Crystals of space group P1: longitudinal speeds of sound

For 9 crystals of space group P1, the following table gives the longitudinal speeds of sound as calculated with PET-MAD-S 1.6 in UPET 0.3.1. The mean atomic mass is not a result of the calculations. It follows directly from the formula.

| crystal | longitudinal speed of sound (km/s) | mean atomic mass (u) |
|---|---|---|
| ZnCdHgTe3 | 3.14 | 127 |
| Zn2Pb2SbAsP2 | 3.80 | 100 |
| Cd2Cu4Si2Te7Se | 3.58 | 94 |
| Zn2Sn2SbAsP2 | 4.47 | 78 |
| Zn2Ge2SbAsP2 | 4.91 | 67 |
| Zn2Si2SbAsP2 | 5.50 | 56 |
| Sc3Ga4InN8 | 6.88 | 40 |
| Zn4SiGe3N8 | 7.14 | 39 |
| Sc4AlGa2BN8 | 7.32 | 29 |

As a rule of thumb, the mean atomic mass tends to be lower where the longitudinal speed of sound is higher. There are exceptions. Not every crystal fits, though. Zn2Pb2SbAsP2 has a higher longitudinal speed of sound than Cd2Cu4Si2Te7Se (3.80 km/s against 3.58 km/s), yet a higher mean atomic mass (100 u against 94 u). If we split the table, the 3 crystals that contain nitrogen come to a mean longitudinal speed of sound of 7.11 km/s, against 4.23 km/s for all others. Calculations of this kind do not tell us whether all of these crystals can actually be made. Some of them exist only on paper.